**Crystals of space group P-6 that contain nitrogen: computed elastic constant C11 and lattice parameter a**

The table summarizes the elastic constant C11 and lattice parameter a computed for 6 crystals of space group P-6 that contain nitrogen, using the PET-OMat-S+D3(BJ) method as implemented in UPET.

```
crystal,C11 (GPa),a (Å)
Si3Ge3N8,336,7.841
Ti3Si3N8,239,8.021
Hf3Si3N8,186,8.298
Zr3Si3N8,124,8.316
Ge3Sn3N8,132,8.408
V3In3N8,95,8.533
```

The largest lattice parameter a is found for V3In3N8 (8.533 Å), the smallest for Si3Ge3N8 (7.841 Å). In most cases, the lattice parameter a is smaller where the elastic constant C11 is higher. This tendency is not followed by Ge3Sn3N8 and Zr3Si3N8. Although the elastic constant C11 of Ge3Sn3N8 is higher (132 GPa against 124 GPa), its lattice parameter a of 8.408 Å is larger than the 8.316 Å of Zr3Si3N8.